Calculations with PBE in the unnamed code yield the maximum gap near the Fermi level and change in volume per atom of 16 oxygen-doped crystals, which the table collects.

\begin{tabular}{lrrrr}
\hline
crystal & crystal structure & defect & max. gap near the Fermi level (eV) & change in volume (\%) \\
\hline
BaCa3Zn2N4 & Amm2 & O-doped, cell of 30 atoms & 0.22 & 0.01 \\
YSc3AlN5 & R3m & O-doped, cell of 30 atoms & 0.23 & -0.47 \\
AlN & wurtzite & O-doped, cell of 48 atoms & 3.73 & 0.86 \\
GaN & zinc blende & O-doped, cell of 32 atoms & 1.30 & 1.42 \\
Sc5InN6 & P2/m & O-doped, cell of 24 atoms & 0.68 & -0.24 \\
YSc3InN5 & R3m & O-doped, cell of 40 atoms & 0.56 & -0.24 \\
Al5GaN6 & Cm & O-doped, cell of 36 atoms & 2.90 & 1.03 \\
Sr6GaN5 & P6\_3/mcm & O-doped, cell of 24 atoms & 0.54 & 0.15 \\
TiPN3 & Amm2 & O-doped, cell of 30 atoms & 0.63 & 0.36 \\
LiF & rock salt & O-doped, cell of 54 atoms & 7.24 & 0.50 \\
ScInN2 & P4/mmm & O-doped, cell of 32 atoms & 0.26 & 0.28 \\
Sc3GaN4 & R-3m & O-doped, cell of 32 atoms & 0.61 & -0.04 \\
LaY4N5 & R-3m & O-doped, cell of 30 atoms & 0.30 & -0.47 \\
YSc4InN6 & C2 & O-doped, cell of 36 atoms & 0.84 & -0.18 \\
Cu3TeS3Cl & Cm & O-doped, +0.5\% biaxial strain in the (11-20) plane, cell of 32 atoms & 0.49 & -1.54 \\
HfGe5N8 & Pm & O-doped, cell of 28 atoms & 1.03 & 1.50 \\
\hline
\end{tabular}

The change in volume per atom and the maximum gap near the Fermi level mostly rise together: crystals with a larger change in volume per atom usually show a larger maximum gap near the Fermi level. O-doped ScInN2 and O-doped Sc5InN6 depart from this pattern. The change in volume per atom is larger for O-doped ScInN2 (0.28 %) than for O-doped Sc5InN6 (−0.24 %), yet the maximum gap near the Fermi level of O-doped ScInN2, at 0.26 eV, is smaller than the 0.68 eV found for O-doped Sc5InN6. The change in volume per atom ranges from −1.54 % for O-doped Cu3TeS3Cl to 1.50 % for O-doped HfGe5N8.